# Calculated maximum atomic spin moment and degree of spin polarisation near the Fermi level of crystals of space group F-43m

The maximum atomic spin moment and degree of spin polarisation near the Fermi level of 9 crystals of space group F-43m were calculated with r2SCAN+rVV10 in VASP 6.6.1, and the results are collected in the following table. The crystal structures used here had been relaxed beforehand with another method, PBEsol.

| crystal | max. spin moment of an atom (μB) | degree of spin polarisation (%) |
|---|---|---|
| MnAgPtSn | 4.09 | 9.21 |
| MnGaAgPt | 4.02 | 15.13 |
| MnAgPtPb | 4.20 | 15.29 |
| MnAlAgPt | 4.00 | 17.33 |
| MnAgPtGe | 4.08 | 2.13 |
| TaCoW2 | 1.64 | 21.72 |
| LaLuFe4 | 2.43 | 77.96 |
| CoNiCuSn | 1.58 | 43.62 |
| LuYFe4 | 2.32 | 57.16 |

The degree of spin polarisation near the Fermi level is highest for LaLuFe4, at 77.96 %, and lowest for MnAgPtGe, at 2.13 %. The maximum atomic spin moment and the degree of spin polarisation near the Fermi level tend to move in opposite directions: where the maximum atomic spin moment is larger, the degree of spin polarisation near the Fermi level is usually lower. MnAgPtPb and MnAgPtGe go against this tendency. MnAgPtPb has the larger maximum atomic spin moment (4.20 μB against 4.08 μB), yet its degree of spin polarisation near the Fermi level is higher: 15.29 % against 2.13 %. Consider MnAgPtGe 2.13 %, MnAgPtSn 9.21 %, MnAgPtPb 15.29 %. Here one element moves down its group while the rest stays the same, and the degree of spin polarisation near the Fermi level grows with every step. The 5 crystals that contain manganese have a mean degree of spin polarisation near the Fermi level of 11.82 %, while the others average 50.11 %.